Worked example: maximum zone-centre phonon frequency without LO shift and volume per atom of crystals that contain oxygen

For this exercise we take 12 crystals that contain oxygen and tabulate their maximum zone-centre phonon frequency without LO shift and volume per atom. Every value was calculated with PBE, using VASP.

```
crystal       structure  max. phonon at Γ, no LO shift (cm⁻¹)  volume per atom (Å³)
Ti2SnPbO6        P4/mmm                                   678                12.400
LiNbWO6              R3                                   941                12.151
LiInO2           P4/mmm                                   629                10.622
YNbSi2O8          I-4m2                                  1023                11.313
InCu3O2              P2                                   629                16.162
MgCoO2             P3m1                                   527                12.035
KNaO       half-Heusler                                   236                19.009
TiPbSO2          P4/mmm                                   374                15.719
TiSiO4             R-3m                                  1103                20.580
HfGeO4             Pnc2                                   753                10.884
CaBi2O4            Imma                                   504                17.454
Mg3ZnO4            C2/m                                   539                 9.733
```

In this table there is no clear relation between the volume per atom and the maximum zone-centre phonon frequency without LO shift. Compare LiNbWO6 and MgCoO2. Their volumes per atom are nearly equal (12.151 Å³ and 12.035 Å³), whereas the maximum zone-centre phonon frequency without LO shift is 941 cm⁻¹ for the one and 527 cm⁻¹ for the other. Calculations of this kind do not show whether all of these crystals can be made, and some of them exist only on paper.